For 14 crystals that contain ruthenium I computed the densities of states near the Fermi level with r2SCAN in VASP 6.6.1, and the results are collected in the table below. Before these calculations, all structures had been relaxed with PBE. The mean atomic mass column comes straight from the chemical formula rather than from the calculations.

```json
[
  {"crystal": "Al6CuRu2", "structure": "C2/m", "DOS within 0.2 eV of the Fermi level (states/eV per atom)": 0.20, "mean atomic mass (u)": 48},
  {"crystal": "Ba2ZrRuO6", "structure": "P4/mmm", "DOS within 0.2 eV of the Fermi level (states/eV per atom)": 0.22, "mean atomic mass (u)": 56},
  {"crystal": "BaRu2PbO6", "structure": "I-42m", "DOS within 0.2 eV of the Fermi level (states/eV per atom)": 0.28, "mean atomic mass (u)": 64},
  {"crystal": "Co2RuSi6", "structure": "P-3m1", "DOS within 0.2 eV of the Fermi level (states/eV per atom)": 0.34, "mean atomic mass (u)": 43},
  {"crystal": "AlRuN", "structure": "P4/nmm", "DOS within 0.2 eV of the Fermi level (states/eV per atom)": 0.34, "mean atomic mass (u)": 47},
  {"crystal": "Al3CoNiRu", "structure": "P4mm", "DOS within 0.2 eV of the Fermi level (states/eV per atom)": 0.37, "mean atomic mass (u)": 50},
  {"crystal": "CoPtRuSi6", "structure": "I4mm", "DOS within 0.2 eV of the Fermi level (states/eV per atom)": 0.39, "mean atomic mass (u)": 58},
  {"crystal": "Co2PtRuSi4", "structure": "R-3m", "DOS within 0.2 eV of the Fermi level (states/eV per atom)": 0.45, "mean atomic mass (u)": 66},
  {"crystal": "Fe2RuBiO6", "structure": "R3", "DOS within 0.2 eV of the Fermi level (states/eV per atom)": 0.49, "mean atomic mass (u)": 52},
  {"crystal": "RbRuMoAs2", "structure": "I-4m2", "DOS within 0.2 eV of the Fermi level (states/eV per atom)": 0.54, "mean atomic mass (u)": 86},
  {"crystal": "NbCoRuMo", "structure": "Pmmm", "DOS within 0.2 eV of the Fermi level (states/eV per atom)": 1.01, "mean atomic mass (u)": 87},
  {"crystal": "CoRu7", "structure": "Pmmm", "DOS within 0.2 eV of the Fermi level (states/eV per atom)": 1.06, "mean atomic mass (u)": 96},
  {"crystal": "NiCuRu", "structure": "P3m1", "DOS within 0.2 eV of the Fermi level (states/eV per atom)": 1.13, "mean atomic mass (u)": 74},
  {"crystal": "CoRhRu", "structure": "Imm2", "DOS within 0.2 eV of the Fermi level (states/eV per atom)": 1.19, "mean atomic mass (u)": 88}
]
```

CoRhRu has the highest density of states near the Fermi level in the table at 1.19 states/eV per atom, while Al6CuRu2 has the lowest at 0.20 states/eV per atom. On the whole, a higher mean atomic mass goes along with a higher density of states near the Fermi level in this set. This does not hold for BaRu2PbO6 and Al3CoNiRu: the mean atomic mass of BaRu2PbO6 is higher (64 u compared with 50 u), but its density of states near the Fermi level is lower, 0.28 states/eV per atom against 0.37 states/eV per atom. For RbRuMoAs2 and NbCoRuMo the mean atomic mass is practically the same (86 u and 87 u), whereas the density of states near the Fermi level comes out at 0.54 states/eV per atom and 1.01 states/eV per atom respectively.